### Computed values of change in volume per atom and distance to the site's neighbours for gallium-doped crystals that contain oxygen

MACE calculations at the MACE-MPA-0 level were carried out for 7 gallium-doped crystals that contain oxygen, and the resulting change in volume per atom and distance to the site's neighbours are tabulated below.

```json
[
  {"crystal": "CaSiO3", "crystal structure": "P-1", "defect": "Ga-doped, cell of 30 atoms", "change in volume (%)": 2.9, "mean distance to neighbours (Å)": 1.8411},
  {"crystal": "Ba2LaTaCu2O8", "crystal structure": "P4/mmm", "defect": "Ga-doped, cell of 28 atoms", "change in volume (%)": 0.5, "mean distance to neighbours (Å)": 1.9725},
  {"crystal": "Zn3CdO4", "crystal structure": "Pm", "defect": "Ga-doped, cell of 32 atoms", "change in volume (%)": 0.3, "mean distance to neighbours (Å)": 1.8929},
  {"crystal": "MgZn4O5", "crystal structure": "Cm", "defect": "Ga-doped, cell of 30 atoms", "change in volume (%)": 0.2, "mean distance to neighbours (Å)": 1.8985},
  {"crystal": "MgZnO2", "crystal structure": "R3m", "defect": "Ga-doped, +3% biaxial strain in the (0001) plane, cell of 28 atoms", "change in volume (%)": 0.2, "mean distance to neighbours (Å)": 1.9171},
  {"crystal": "WGe2SnO8", "crystal structure": "Cmm2", "defect": "Ga-doped, cell of 24 atoms", "change in volume (%)": 0.1, "mean distance to neighbours (Å)": 2.0069},
  {"crystal": "MgCdSn2O6", "crystal structure": "R3", "defect": "Ga-doped, cell of 40 atoms", "change in volume (%)": -1.0, "mean distance to neighbours (Å)": 2.0556}
]
```

Where the change in volume per atom is larger, the distance to the site's neighbours is, as a rule, smaller. Against this trend, the distance to the site's neighbours of Ga-doped Ba2LaTaCu2O8 (1.9725 Å) is larger than that of Ga-doped MgZn4O5 (1.8985 Å), even though the change in volume per atom of Ga-doped Ba2LaTaCu2O8 (0.5 %) is larger than that of Ga-doped MgZn4O5 (0.2 %).

A mean distance to the site's neighbours of 1.9028 Å is found for the 3 crystals that contain zinc, compared with 1.9690 Å for the remainder. Among the crystals listed, Ga-doped MgCdSn2O6 has the largest distance to the site's neighbours, at 2.0556 Å, and Ga-doped CaSiO3 the smallest, at 1.8411 Å.